Point defects in crystals that contain oxygen and their calculated maximum atomic spin moment and maximum gap near the Fermi level

The table below lists the maximum atomic spin moment and maximum gap near the Fermi level of 7 point defects in crystals that contain oxygen, calculated with LDA in FLEUR MaX-R8.1. All structures used here were relaxed beforehand with PBE.

```
crystal   crystal structure                                                                  defect  max. spin moment of an atom (μB)  max. gap near the Fermi level (eV)
SiO2               I4_1/amd                                                                   25% N                             0.536                                4.52
NaAlO2                 R-3m  Al vacancy, +1.2% biaxial strain in the (0001) plane, cell of 27 atoms                             0.331                                4.23
Mg2ZnO3               P-3m1                                            Zn vacancy, cell of 23 atoms                             0.209                                3.17
Al3InO6                  R3                                                                 16.7% N                             0.554                                1.99
ZrO2               P4_2/nmc                                                                   25% N                             0.587                                1.27
HfSi3O8                P2/m                                                                 12.5% N                             0.459                                0.84
Zn3Ga2O6                R3m                                                                 16.7% N                             0.520                                0.36
```

The maximum atomic spin moment and the maximum gap near the Fermi level appear to be unrelated in this table. The largest maximum atomic spin moment in the table is that of ZrO2 with 25% N, at 0.587 μB, whereas the Zn vacancy in Mg2ZnO3, at 0.209 μB, has the smallest.